Calculated band gap and ionisation energy of films that contain selenium

Here we turn to 13 films that contain selenium, whose band gap and ionisation energy were calculated with HSE06@PBE. All calculations were made in GPAW, and the table below sets out the results. Before these calculations were made, the structures were relaxed with PBEsol, a different method.

| crystal | crystal structure | film | band gap (eV) | ionisation energy (eV) |
|---|---|---|---|---|
| PdPtSe4(010) | P2_1/c | 11.8 Å | 0.7 | 5.142 |
| ZnCd3Se4(11-20) | P3m1 | 8.4 Å | 2.5 | 6.429 |
| GaAgSeS(010) | Cc | 12.3 Å | 2.3 | 6.479 |
| BeSe(110) | zinc blende | 9.1 Å | 3.0 | 6.495 |
| In2SeS(100) | Pmn2_1 | 6.1 Å | 1.3 | 5.915 |
| Zn5Te4Se(100) | I-4 | 18.9 Å | 2.0 | 5.746 |
| CdPbSe2(11-20) | R-3m | 8.3 Å | 1.6 | 5.213 |
| Pb5Te2Se3(100) | C2/m | 12.7 Å | 1.4 | 5.058 |
| InTlSe2(101) | I4/mcm | 10.4 Å | 1.8 | 5.147 |
| MgSe(110) | zinc blende | 10.5 Å | 3.7 | 6.849 |
| Sn2SeS3(110) | Imm2 | 10.5 Å | 1.5 | 6.418 |
| GeSe2(110) | I-42d | 8.1 Å | 2.4 | 6.667 |
| LiInSe2(110) | I-42d | 4.2 Å | 3.1 | 6.524 |

The ionisation energy spans a range from 5.058 eV for Pb5Te2Se3(100) up to 6.849 eV for MgSe(110). As a broad tendency, the crystals with the larger band gap are also those with the higher ionisation energy, but the tendency admits exceptions. The tendency does not hold for InTlSe2(101) and In2SeS(100). Here the crystal with the larger band gap, InTlSe2(101) (1.8 eV against 1.3 eV), has the lower ionisation energy: 5.147 eV against 5.915 eV.